Crystals that contain gallium compared by net spin moments per atom

For 10 crystals that contain gallium, the table gives net spin moments per atom. Everything in it was computed with r2SCAN in the unnamed plane-wave code. Mean atomic mass is just worked out from the formula, so it isn't a computed result like the other columns.

```json
[
  {"crystal": "Na4AlGaNi2F14", "structure": "C2/m", "net moment per atom (μB)": 0.182, "mean atomic mass (u)": 26},
  {"crystal": "BaCaGaRuO6", "structure": "F-43m", "net moment per atom (μB)": 0.300, "mean atomic mass (u)": 44},
  {"crystal": "VGaCu4O8", "structure": "I-4m2", "net moment per atom (μB)": 0.286, "mean atomic mass (u)": 36},
  {"crystal": "Ba2GaOsO6", "structure": "Fm-3m", "net moment per atom (μB)": 0.300, "mean atomic mass (u)": 63},
  {"crystal": "Mn3Ga", "structure": "Pm-3n", "net moment per atom (μB)": 2.889, "mean atomic mass (u)": 59},
  {"crystal": "AlGaFe3", "structure": "R-3m", "net moment per atom (μB)": 1.275, "mean atomic mass (u)": 53},
  {"crystal": "Pr3GaC", "structure": "Pm-3m", "net moment per atom (μB)": 1.277, "mean atomic mass (u)": 101},
  {"crystal": "AlGaCo2Cu2Ru2", "structure": "P4mm", "net moment per atom (μB)": 0.549, "mean atomic mass (u)": 68},
  {"crystal": "Ga2CuO4", "structure": "spinel", "net moment per atom (μB)": 0.143, "mean atomic mass (u)": 38},
  {"crystal": "Sr2GaOsO6", "structure": "Fm-3m", "net moment per atom (μB)": 0.300, "mean atomic mass (u)": 53}
]
```

Of all the crystals listed, Mn3Ga has the largest net spin moment per atom and Ga2CuO4 the smallest net spin moment per atom: 2.889 μB and 0.143 μB, respectively. Crystals with a higher mean atomic mass mostly have a larger net spin moment per atom as well, though not in every case. One exception is Ba2GaOsO6 compared with AlGaFe3: the mean atomic mass of Ba2GaOsO6 is higher (63 u against 53 u), but its net spin moment per atom is smaller, at 0.300 μB against 1.275 μB. Averaged over the 5 crystals that contain oxygen, the net spin moment per atom is 0.266 μB, compared with 1.234 μB for the others.